Computed density of states near the Fermi level and volume per atom for crystals of space group Cmmm

For 9 crystals of space group Cmmm, the table reports the density of states near the Fermi level and volume per atom as calculated with HSE06 in the unnamed code. The calculations do not produce the mean atomic mass. The formula alone determines it.

| crystal | DOS within 0.2 eV of the Fermi level (states/eV per atom) | mean atomic mass (u) | volume per atom (Å³) |
|---|---|---|---|
| TiW | 1.039 | 115.9 | 16.0 |
| NbMo | 0.548 | 94.4 | 16.4 |
| Ta2Se5 | 0.489 | 108.1 | 28.1 |
| AlWSe4 | 0.467 | 87.8 | 22.4 |
| TiTaMo4 | 0.449 | 102.1 | 15.8 |
| Hf2TaN | 0.325 | 138.0 | 16.2 |
| Al7Cu | 0.291 | 31.6 | 15.7 |
| ZrNb3C4 | 0.282 | 52.2 | 11.4 |
| Zr4CN3 | 0.237 | 52.4 | 12.1 |

The table shows a tendency for the volume per atom to be larger when the density of states near the Fermi level is higher. Compared with AlWSe4, TiW has a higher density of states near the Fermi level (1.039 states/eV per atom against 0.467 states/eV per atom) and still a volume per atom that is smaller (16.0 Å³ against 22.4 Å³). No crystal here exceeds TiW in density of states near the Fermi level (1.039 states/eV per atom), and none falls below Zr4CN3 (0.237 states/eV per atom).